## Calculated mean nearest-neighbour distance and surface energy for films that contain carbon

The table lists 13 films that contain carbon with their mean nearest-neighbour distance and surface energy. We calculated these values with PET-OMat-S, using UPET 0.3.1.

```
crystal,crystal structure,film,mean nearest-neighbour distance (Å),surface energy (J/m²)
Ta2VC3(110),I4/mmm,8.7 Å,2.094,1.129
Hf2TiCN2(010),Imm2,6.8 Å,2.190,1.272
TaC(110),zinc blende,8.5 Å,2.044,2.042
ZrTa2C3(001),Immm,19.3 Å,2.228,3.404
WMo2C3(11-20),P-6m2,7.2 Å,2.113,3.543
ZrCrCN(11-20),P3m1,6.0 Å,1.929,0.970
LaC2(001),I4/mmm,6.5 Å,1.693,0.890
Cr2AlC(10-10),P6_3/mmc,12.2 Å,2.124,2.658
ZrHf2C3(10-10),P-3m1,11.4 Å,2.217,3.558
HfTaNbC3(110),I4mm,6.7 Å,2.203,1.356
Si3C(100),Fmm2,5.1 Å,1.865,1.343
Ta2NbC3(100),C2/m,20.0 Å,2.196,1.204
ZrSiC2(11-20),R3m,8.2 Å,1.945,1.111
```

Crystals with a higher surface energy tend to have a larger mean nearest-neighbour distance. The trend is not strict. TaC(110) and Ta2NbC3(100) form an exception. TaC(110) leads in surface energy, with 2.042 J/m² against 1.204 J/m². Its mean nearest-neighbour distance is smaller nonetheless, with 2.044 Å against 2.196 Å. The mean nearest-neighbour distance spans from 1.693 Å for LaC2(001) to 2.228 Å for ZrTa2C3(001).